## Crystals of space group Pmmm and their calculated Fermi velocity and net spin moment per atom

We calculated the Fermi velocity and net spin moment per atom of 18 crystals of space group Pmmm with PBEsol as implemented in GPAW 26.7.0, and the table that follows reports the values obtained.

| crystal | mean Fermi velocity (×10⁵ m/s) | net moment per atom (μB) |
|---|---|---|
| NbCoAgRu | 2.821 | 0.186 |
| Fe2PdRu | 2.881 | 1.071 |
| FePd3 | 3.724 | 1.001 |
| AlFe2Cu | 3.698 | 1.082 |
| CoNiPt2 | 3.195 | 0.809 |
| Mn2AlAu | 3.093 | 1.467 |
| Ni3Pd | 2.248 | 0.567 |
| Co3Ag | 2.754 | 1.252 |
| Co3Pd | 2.958 | 1.385 |
| AlCo2Rh | 2.163 | 0.611 |
| Co3Cu | 2.791 | 1.220 |
| NiPtRhRu | 2.888 | 0.160 |
| AlRhRu | 3.049 | 0.175 |
| CoNiCuPt | 2.318 | 0.696 |
| AlCoRh | 3.906 | 0.677 |
| AlFePtRh | 2.826 | 0.945 |
| MnCoNiPt | 2.549 | 1.085 |
| FeCo3 | 3.028 | 1.799 |

No evident connection between the Fermi velocity and the net spin moment per atom can be read from the table. The Fermi velocity of AlCoRh, 3.906 ×10⁵ m/s, is the highest in the set, whereas that of AlCo2Rh, 2.163 ×10⁵ m/s, is the lowest.